# Band gap, Debye temperature and shear modulus across a set of crystals of space group P1

We have now calculated the band gap, Debye temperature and shear modulus for 14 crystals of space group P1, using PBEsol in VASP, and the results are collected in the table.

```
crystal     band gap (eV)  elastic Debye temperature (K)  shear modulus (GPa)
Al3InB2N6           3.139                            876                139.2
SiGe3N4O2           3.268                            559                 67.7
ScInSiGeO7          3.331                            502                 55.2
BPS3O               2.538                            479                 35.5
TiGe3N4O2           2.857                            465                 47.6
Ti3GeN4O2           2.228                            411                 30.3
SiGeSnO6            2.939                            284                 17.6
TiSiGeSnO8          3.223                            245                 11.6
Al2GaInSe6          1.265                            224                 18.5
GeO2                3.619                            214                  8.7
Te5Se               0.000                            194                 21.9
Ba2SeS3             1.039                            192                 13.3
Ba2Se3S             0.607                            174                 12.9
In4Te3S3            0.877                            168                 12.8
```

On the whole, the Debye temperature follows the shear modulus upward, although some crystals may not fit the trend. A case that breaks the pattern is Te5Se next to TiSiGeSnO8. Its shear modulus is higher, 21.9 GPa compared with 11.6 GPa, and still its Debye temperature is lower, 194 K compared with 245 K. If we take only the 4 crystals that contain nitrogen, their mean Debye temperature is 578 K, while the rest of the table averages 268 K.